The elastic constant C44, elastic constant C11, formation energy and elastic constant C12 of crystals of three elements

Here we collect calculated values of the elastic constant C44, elastic constant C11, formation energy and elastic constant C12 for 6 crystals of three elements. Every value comes from PBE calculations run in VASP 6.6.1.

```
crystal	C44 (GPa)	C11 (GPa)	formation energy (eV/atom)	C12 (GPa)
KSrBr3 (P4/mbm)	6	22.20	-2.042	17
Li3TlTe3 (Pm-3m)	6	52.01	-0.497	14
CaMg2As2 (P-3m1)	38	101.87	-0.946	33
Sc2PBr3 (P4/mmm)	17	120.30	-1.326	25
MgHg2N2 (P-3m1)	29	134.42	0.637	58
ScSn3N4 (Pm-3m)	57	226.07	0.060	105
```

The formation energy and the elastic constant C11 tend to rise together: a higher formation energy mostly goes with a higher elastic constant C11. One case running against this is Li3TlTe3, whose formation energy (-0.497 eV/atom) exceeds that of Sc2PBr3 (-1.326 eV/atom) while its elastic constant C11 (52.01 GPa) is lower than that of Sc2PBr3 (120.30 GPa). Of the crystals listed, MgHg2N2 has the highest formation energy (0.637 eV/atom) and KSrBr3 the lowest (-2.042 eV/atom).